This page gathers formation energy and maximum zone-centre phonon frequency without LO shift for 9 crystals of space group Pmmm. None of these numbers are measured. They come from MACE-MPA-0 calculations run in MACE 0.3.16.

```json
[
  {"crystal": "CsNaCd8As6", "formation energy (eV/atom)": -0.20, "max. phonon at Γ, no LO shift (cm⁻¹)": 168},
  {"crystal": "Cd3Ge3Te5S", "formation energy (eV/atom)": -0.21, "max. phonon at Γ, no LO shift (cm⁻¹)": 177},
  {"crystal": "ZrTa7Si8", "formation energy (eV/atom)": -0.27, "max. phonon at Γ, no LO shift (cm⁻¹)": 385},
  {"crystal": "Lu2CoPtC2", "formation energy (eV/atom)": -0.47, "max. phonon at Γ, no LO shift (cm⁻¹)": 950},
  {"crystal": "ZrHfSiSnSe8", "formation energy (eV/atom)": -0.62, "max. phonon at Γ, no LO shift (cm⁻¹)": 270},
  {"crystal": "TiAlCoPt", "formation energy (eV/atom)": -0.71, "max. phonon at Γ, no LO shift (cm⁻¹)": 340},
  {"crystal": "MgCuSO", "formation energy (eV/atom)": -0.81, "max. phonon at Γ, no LO shift (cm⁻¹)": 573},
  {"crystal": "NaCdHBr2", "formation energy (eV/atom)": -0.90, "max. phonon at Γ, no LO shift (cm⁻¹)": 1649},
  {"crystal": "YScAl2N4", "formation energy (eV/atom)": -1.22, "max. phonon at Γ, no LO shift (cm⁻¹)": 686}
]
```

On the whole, a higher maximum zone-centre phonon frequency without LO shift goes with a lower formation energy in this table. Expect some exceptions. Not every pair follows this. For ZrTa7Si8 the maximum zone-centre phonon frequency without LO shift is 385 cm⁻¹ and the formation energy is -0.27 eV/atom. For ZrHfSiSnSe8 they are 270 cm⁻¹ and -0.62 eV/atom. So the higher maximum zone-centre phonon frequency without LO shift here comes with the higher formation energy. CsNaCd8As6 comes out on top in formation energy, at -0.20 eV/atom, while YScAl2N4 sits at the bottom with -1.22 eV/atom.